**Calculated Debye temperature, shear modulus and mean nearest-neighbour distance of crystals of three elements**

The table below gives the Debye temperature, shear modulus and mean nearest-neighbour distance of 11 crystals of three elements. All values were calculated with PET-OMAD-S in UPET.

```
crystal           elastic Debye temperature (K)  shear modulus (GPa)  mean nearest-neighbour distance (Å)
Li2SiO3 (Cmc2_1)                            689                   51                               1.7249
Ta2MoN3 (P-6m2)                             562                  183                               2.1948
GaMo6As (Pm-3)                              473                  124                               2.5253
Si5Ge4C (R3m)                               440                   48                               2.2385
Sr4SeO3 (Pm-3m)                             367                   45                               2.7493
GaCuSe2 (I-42d)                             265                   27                               2.3945
NaMgSb (P4/nmm)                             232                   15                               2.9760
GaInSe2 (P4/mmm)                            210                   20                               2.8188
GeSn4C (P3m1)                               192                   17                               2.4102
RbAg3Br4 (Pm-3m)                            146                   10                               2.9889
Ba4I7Cl (Pm)                                118                    8                               3.3758
```

No crystal in the table exceeds the shear modulus of Ta2MoN3, which is 183 GPa, and none falls below that of Ba4I7Cl, which is 8 GPa. In most cases, the crystals with a higher Debye temperature are also those with a higher shear modulus. The tendency does not hold for Li2SiO3 and Ta2MoN3. With 689 K against 562 K, Li2SiO3 has the higher Debye temperature, but with 51 GPa against 183 GPa, its shear modulus is lower.